Calculated band gap and density of crystals that contain oxygen

For 13 crystals that contain oxygen, the band gap and density come from calculations with PBE in the unnamed plane-wave code. The table collects them. The formula alone gives the mean atomic mass. No calculation was needed for it. PBE usually gives volumes slightly larger than measured. The densities are then slightly too low. Calculations of this kind do not tell us whether each crystal can be made. Some of them exist only on paper.

| crystal | structure | mean atomic mass (u) | band gap (eV) | density (g/cm³) |
|---|---|---|---|---|
| Si3SnO8 | Cmmm | 27.58 | 3.10 | 5.03 |
| Y2TaPO8 | Cm | 43.14 | 2.78 | 6.05 |
| LaGdV2O6 | P4/mmm | 49.40 | 0.00 | 7.07 |
| BaSrTiRuO6 | P4_2/mmc | 46.99 | 0.00 | 6.19 |
| MgSnBi2O6 | Cm | 65.70 | 2.65 | 7.54 |
| SrTi2PbO6 | Pmn2_1 | 48.65 | 1.96 | 6.55 |
| SiGe3O8 | P3 | 31.16 | 3.46 | 2.94 |
| RbCa2Nb3O10 | P4/mmm | 37.77 | 1.65 | 4.25 |
| SrEu3O4 | Pm-3m | 75.94 | 0.00 | 7.62 |
| NbAlO4 | Cmc2_1 | 30.65 | 3.19 | 4.13 |
| Ca2ZrHfO6 | I4/m | 44.59 | 3.92 | 5.55 |
| Mg3AlGaO6 | R3m | 24.15 | 2.91 | 3.59 |
| TiTa2SnO8 | I-42m | 54.71 | 0.61 | 7.62 |

The 3 crystals that contain strontium have a mean band gap of 0.65 eV. The others have a mean of 2.43 eV. Crystals with a larger band gap mostly have a lower density. Ca2ZrHfO6 and Mg3AlGaO6 break the tendency. With 3.92 eV, Ca2ZrHfO6 has a larger band gap than Mg3AlGaO6, which has 2.91 eV. Yet the density of Ca2ZrHfO6, 5.55 g/cm³, is higher than that of Mg3AlGaO6, 3.59 g/cm³. Likewise, Y2TaPO8 and RbCa2Nb3O10 run against the tendency. For Y2TaPO8, the band gap is 2.78 eV and the density is 6.05 g/cm³. For RbCa2Nb3O10, the values are 1.65 eV and 4.25 g/cm³. So Y2TaPO8 has the larger band gap but the higher density.